# Crystals of three elements and their Debye temperature, mean nearest-neighbour distance and shear modulus

Here are 10 crystals of three elements. The columns show Debye temperature, mean nearest-neighbour distance and shear modulus. These are calculated values. The method is PET-OMAD-S, and the program is UPET 0.3.1.

| crystal | elastic Debye temperature (K) | mean nearest-neighbour distance (Å) | shear modulus (GPa) |
|---|---|---|---|
| NbMoB4 (P6/mmm) | 785 | 1.982 | 176.13 |
| GaB4P5 (Cm) | 763 | 1.997 | 102.04 |
| TaWC (P3m1) | 387 | 2.138 | 119.96 |
| HfMoC (P3m1) | 359 | 2.168 | 76.57 |
| GaCd3N (Pm-3m) | 180 | 2.458 | 14.96 |
| TaCuRu2 (Heusler) | 327 | 2.626 | 73.07 |
| SrGa2Ir3 (P6/mmm) | 316 | 2.638 | 77.63 |
| InCuAg2 (P3m1) | 216 | 2.726 | 26.42 |
| LaSc3P4 (Pm-3m) | 386 | 2.743 | 40.93 |
| InAgAu2 (P3m1) | 165 | 2.860 | 23.32 |

- The mean nearest-neighbour distance tends to go against the shear modulus. Crystals whose shear modulus is higher mostly have a mean nearest-neighbour distance that is smaller.
- LaSc3P4 and GaCd3N break this trend. LaSc3P4 has the higher shear modulus of the two, 40.93 GPa against 14.96 GPa. Yet its mean nearest-neighbour distance is larger: 2.743 Å against 2.458 Å.
- InAgAu2 has the largest mean nearest-neighbour distance in the table, at 2.860 Å. NbMoB4 has the smallest, at 1.982 Å.
- HfMoC and SrGa2Ir3 have nearly the same shear modulus: 76.57 GPa and 77.63 GPa. Their mean nearest-neighbour distance differs clearly: 2.168 Å and 2.638 Å.